A comparison of phonon-limited electron mobility at 300 K and minimum direct gap across crystals that contain sulfur

This table collects calculated phonon-limited electron mobility at 300 K and minimum direct gap for 12 crystals that contain sulfur. The calculations were carried out in VASP with r2SCAN+D3(BJ). Mobilities combine HSE06 bands (VASP) with GGA electron–phonon couplings (Quantum ESPRESSO).

\begin{tabular}{lrrr}
\hline
crystal & structure & electron mobility at 300 K (cm²/(V s)) & minimum direct gap (eV) \\
\hline
BS & R-3m & 157.29 & 3.40 \\
HfS2 & P2\_1/m & 131.87 & 1.67 \\
Sb2S3 & P-3m1 & 128.30 & 0.62 \\
BeS & P-3m1 & 111.86 & 5.22 \\
SnS2 & P6\_3mc & 89.60 & 1.88 \\
SiS2 & Ibam & 80.31 & 3.51 \\
GaS & R-3m & 76.61 & 2.09 \\
HfSnS4 & P-3m1 & 54.76 & 2.05 \\
SnS2 & CdI2 type & 53.75 & 2.25 \\
AlPS4 & I222 & 40.56 & 3.05 \\
HfPtS4 & P-3m1 & 27.31 & 1.60 \\
ZrHfS4 & P-3m1 & 19.16 & 1.83 \\
\hline
\end{tabular}

In this table there is no clear relationship between the minimum direct gap and the phonon-limited electron mobility at 300 K. Of the crystals in the table, BS has the highest phonon-limited electron mobility at 300 K (157.29 cm²/(V s)) and ZrHfS4 has the lowest phonon-limited electron mobility at 300 K (19.16 cm²/(V s)).